For 11 point defects in crystals that contain copper, the density of states near the Fermi level, maximum atomic spin moment and distance to the site's neighbours were determined by calculation. The method was PBEsol and the code was VASP.

| crystal | crystal structure | defect | DOS within 0.4 eV of the Fermi level (states/eV per atom) | max. spin moment of an atom (μB) | mean distance to neighbours (Å) |
|---|---|---|---|---|---|
| Ni2CuO4 | spinel | 25% Pd | 0.477 | 0.53 | 2.0100 |
| CoCuBC | Amm2 | Al-doped, cell of 32 atoms | 0.482 | 0.41 | 2.2423 |
| CoCu2 | I4/mmm | 5.56% Fe | 0.860 | 2.54 | 2.4983 |
| Cu | fcc | 6.25% V | 0.489 | 1.71 | 2.5502 |
| TiAlCu2 | Heusler | 25% V | 0.551 | 1.47 | 2.5661 |
| AlFeCu3Pd3 | P-4m2 | 16.7% Ga | 0.633 | 3.06 | 2.6303 |
| NiCu9 | P-6m2 | 11.1% Ag | 0.464 | 0.10 | 2.6514 |
| AlCu | R-3m | Mn-doped, cell of 32 atoms | 0.361 | 2.59 | 2.6659 |
| Al3CoCuIr | P4mm | Cd-doped, cell of 24 atoms | 0.306 | 0.39 | 2.7106 |
| Al7Co2Cu2Ru4 | Cm | 25% Mo | 0.650 | 1.21 | 2.7902 |
| Mn2CuAgSb2 | P-4m2 | Te-doped, cell of 24 atoms | 0.572 | 3.60 | 2.9462 |

The largest distance to the site's neighbours in the table belongs to Te-doped Mn2CuAgSb2 (2.9462 Å), and the smallest to Ni2CuO4 with 25% Pd (2.0100 Å). Within this set, the maximum atomic spin moment shows no evident dependence on the distance to the site's neighbours. Despite an almost identical distance to the site's neighbours, at 2.6303 Å for AlFeCu3Pd3 with 16.7% Ga and 2.6514 Å for NiCu9 with 11.1% Ag, the two crystals differ markedly in maximum atomic spin moment: 3.06 μB against 0.10 μB.